Using GPAW with LDA, we calculated the volume per atom, density of states near the Fermi level and density of 10 crystals that contain germanium. The table summarizes the values.

```
crystal                volume per atom (Å³)  DOS within 0.2 eV of the Fermi level (states/eV per atom)  density (g/cm³)
LiAlGe (half-Heusler)                  17.2                                                      0.030            3.424
WGe2 (P6_222)                          14.6                                                      0.290           12.451
ZnGeAs2 (R3m)                          21.9                                                      0.154            5.464
Ge6SnC (P3m1)                          20.9                                                      0.165            5.639
CoNi3Si3Ge (Pm)                        11.8                                                      0.264            6.916
GaGeSbTe4 (I-4m2)                      27.6                                                      0.486            6.659
Si3Ge2Sn2C3 (P3m1)                     15.7                                                      0.208            5.335
Hf4AlGeC2 (P-6m2)                      15.6                                                      0.356           11.168
Ni3Ge (Cu3Au type)                     10.6                                                      0.556            9.714
Hf2Ge (I4/mcm)                         18.3                                                      0.402           12.980
```

Of the crystals in the table, Ni3Ge has the highest density of states near the Fermi level, at 0.556 states/eV per atom, and LiAlGe has the lowest, at 0.030 states/eV per atom. In most cases, a higher density of states near the Fermi level goes together with a higher density. Comparing GaGeSbTe4 with WGe2 shows an exception. The density of states near the Fermi level of GaGeSbTe4 is higher (0.486 states/eV per atom against 0.290 states/eV per atom), while its density is lower (6.659 g/cm³ against 12.451 g/cm³).